# Calculated substitution energy and change in volume per atom of gallium-doped crystals that contain silicon

The table lists 11 gallium-doped crystals that contain silicon with their substitution energy and change in volume per atom, calculated with PET-OMAD-S in UPET 0.3.1.

```json
[
  {"crystal": "Si3Ge2SnC2", "crystal structure": "R3m", "defect": "Ga-doped, cell of 32 atoms", "substitution energy (eV)": -0.505, "change in volume (%)": -2.03},
  {"crystal": "PdPtSiGe", "crystal structure": "P2_1/m", "defect": "Ga-doped, cell of 32 atoms", "substitution energy (eV)": -0.432, "change in volume (%)": -0.25},
  {"crystal": "Si4Ge2SnC3", "crystal structure": "R3m", "defect": "Ga-doped, cell of 30 atoms", "substitution energy (eV)": 0.250, "change in volume (%)": -0.08},
  {"crystal": "SrAl2Si2", "crystal structure": "P-3m1", "defect": "Ga-doped, cell of 30 atoms", "substitution energy (eV)": 0.134, "change in volume (%)": -0.07},
  {"crystal": "Pt4Si3Ge", "crystal structure": "Pm", "defect": "Ga-doped, cell of 32 atoms", "substitution energy (eV)": -0.106, "change in volume (%)": 0.23},
  {"crystal": "Pt2Si3", "crystal structure": "P6_3/mmc", "defect": "Ga-doped, cell of 40 atoms", "substitution energy (eV)": -0.286, "change in volume (%)": 0.24},
  {"crystal": "Nb5Si3", "crystal structure": "P6_3/mcm", "defect": "Ga-doped, cell of 32 atoms", "substitution energy (eV)": 0.930, "change in volume (%)": 0.41},
  {"crystal": "Si3Ge", "crystal structure": "P3m1", "defect": "Ga-doped, cell of 36 atoms", "substitution energy (eV)": 0.241, "change in volume (%)": 0.47},
  {"crystal": "Si3GeC2", "crystal structure": "Pmm2", "defect": "Ga-doped, cell of 24 atoms", "substitution energy (eV)": -0.256, "change in volume (%)": 0.49},
  {"crystal": "CaSi2", "crystal structure": "R-3m", "defect": "Ga-doped, cell of 48 atoms", "substitution energy (eV)": 0.199, "change in volume (%)": 0.55},
  {"crystal": "Si3Ge3C2", "crystal structure": "P3m1", "defect": "Ga-doped, cell of 32 atoms", "substitution energy (eV)": -0.524, "change in volume (%)": 0.58}
]
```

The change in volume per atom of Ga-doped Si3Ge3C2, 0.58 %, is the largest change in volume per atom in the table. At the other end stands Ga-doped Si3Ge2SnC2 with -2.03 %. No clear relation between the substitution energy and the change in volume per atom is seen in this table.

Defect energies are given for neutral defects, with atoms exchanged with the pure elements.